Mean nearest-neighbour distance and elastic constant C13: results for crystals that contain platinum

This table holds mean nearest-neighbour distance and elastic constant C13 for 9 crystals that contain platinum. The calculations used PET-MAD-S 1.6+D3(BJ) as implemented in UPET 0.3.1.

```
crystal              mean nearest-neighbour distance (Å)  C13 (GPa)
Rb4TiPtBr12 (P-3m1)                                2.744       4.37
Rb4TiPtH12 (P-3m1)                                 1.997       4.69
Rb4TiPtCl12 (P-3m1)                                2.589       5.82
CdPtBr6 (R-3m)                                     2.525       7.88
PtSn3S8 (P-3m1)                                    2.474      16.33
Pt3SnS8 (P-3m1)                                    2.404      22.62
PdPt3S8 (R-3m)                                     2.384      23.47
Ti2PdPtSiGe (P-4m2)                                2.526     128.09
Ti2Pt2SiGe (P-4m2)                                 2.539     138.57
```

We see no clear link between the elastic constant C13 and the mean nearest-neighbour distance here. The mean nearest-neighbour distance is largest for Rb4TiPtBr12, with 2.744 Å, and smallest for Rb4TiPtH12, with 1.997 Å.

Not all of these crystals may be possible to make. Some are known only from calculations.